## Calculated maximum zone-centre phonon frequency without LO shift and elastic constant C44 of crystals that contain niobium

We list 20 crystals that contain niobium in the table below. Each row shows the maximum zone-centre phonon frequency without LO shift and elastic constant C44 of one crystal. These values were computed with SevenNet-l3i5 in SevenNet 0.13.0.

```
crystal               max. phonon at Γ, no LO shift (cm⁻¹)  C44 (GPa)
Hf3Nb3Al6C10 (P-3m1)                                840.21     120.75
LiNbO3 (R-3c)                                       834.19      87.48
Li2NbSbO6 (R-3)                                     808.95     101.92
Rb3Ta2NbO9 (P-3m1)                                  796.67     131.68
Ta2Nb3N5 (P-6m2)                                    716.64     179.67
TaNbN2 (P-3m1)                                      695.01     162.63
Nb2VCN2 (I4mm)                                      663.73      68.54
TaNb2CN2 (P-6m2)                                    659.35     137.82
Hf2TiNb2C5 (R3m)                                    656.49     188.11
HfTaNbC3 (I4mm)                                     653.76     130.39
HfTa3NbC5 (I4mm)                                    625.76     125.44
ZrNbC2 (P4/nmm)                                     618.63     125.68
CsSrNbWO6 (F-43m)                                   593.61      46.59
TaNb2CN2 (I4mm)                                     570.40      68.28
Nb4BPS2 (P-3m1)                                     569.86      89.75
NbTeF2 (P4/mmm)                                     459.65      15.94
LiNbS3 (R-3)                                        371.80      11.33
NbPt8 (I4/mmm)                                      205.75      65.11
Ta3Nb (Fm-3m)                                       155.06      10.76
NbCu (CsCl type)                                    149.83      64.92
```

The highest maximum zone-centre phonon frequency without LO shift belongs to Hf3Nb3Al6C10. The lowest maximum zone-centre phonon frequency without LO shift belongs to NbCu. Crystals with a higher maximum zone-centre phonon frequency without LO shift mostly have a higher elastic constant C44 as well. Hf3Nb3Al6C10 and Hf2TiNb2C5 form an exception. Hf3Nb3Al6C10 has the higher maximum zone-centre phonon frequency without LO shift of the two, with 840.21 cm⁻¹ against 656.49 cm⁻¹. Its elastic constant C44, however, is lower, with 120.75 GPa against 188.11 GPa. Likewise, LiNbO3 has a higher maximum zone-centre phonon frequency without LO shift than TaNb2CN2 (P-6m2), with 834.19 cm⁻¹ against 659.35 cm⁻¹. Despite this, the elastic constant C44 of LiNbO3 is lower than that of TaNb2CN2 (P-6m2), with 87.48 GPa against 137.82 GPa. 4 crystals in the table contain oxygen. Their mean maximum zone-centre phonon frequency without LO shift is 758.36 cm⁻¹. The mean for the other crystals is 538.25 cm⁻¹.